# Maximum shift of a host atom and density of states near the Fermi level of point defects in crystals that contain ruthenium

Take 10 point defects in crystals that contain ruthenium. Their maximum shift of a host atom and density of states near the Fermi level were worked out with r2SCAN in VASP, and that is what the table shows.

```
crystal,crystal structure,defect,max. shift of a host atom (Å),DOS within 0.4 eV of the Fermi level (states/eV per atom)
Al4CuRu,R-3m,"Al vacancy (10-fold site), cell of 23 atoms",0.24,0.4
Mg2Ga3Ru,R-3m,"Ga-on-Ru antisite, cell of 24 atoms",0.07,0.3
TiRu,CsCl type,"Ru vacancy, cell of 31 atoms",0.06,0.3
Ir2RuSi6,P-3m1,"Ir vacancy, cell of 35 atoms",0.84,0.3
BaNiRuAs2,I-4m2,"Ru vacancy, cell of 24 atoms",0.17,0.7
HfRuP,P-62m,"P vacancy (next to 6 Hf and 3 Ru), cell of 26 atoms",0.22,0.4
Nb2PtRu,P4/mmm,"Nb-on-Pt antisite, cell of 32 atoms",0.29,0.7
TaCo2Ru,P4/mmm,"Ru-on-Ta antisite, cell of 32 atoms",0.06,1.0
AlRu,CsCl type,"Al vacancy, cell of 31 atoms",0.07,0.8
TiAlRu2,P4/mmm,"Al-on-Ti antisite, cell of 32 atoms",0.04,0.6
```

If you try to line up the maximum shifts of a host atom against the densities of states near the Fermi level, no clear pattern comes out for these crystals. The Ir vacancy in Ir2RuSi6 comes out with the largest maximum shift of a host atom in the table, 0.84 Å, while the Al-on-Ti antisite in TiAlRu2 has the smallest, 0.04 Å.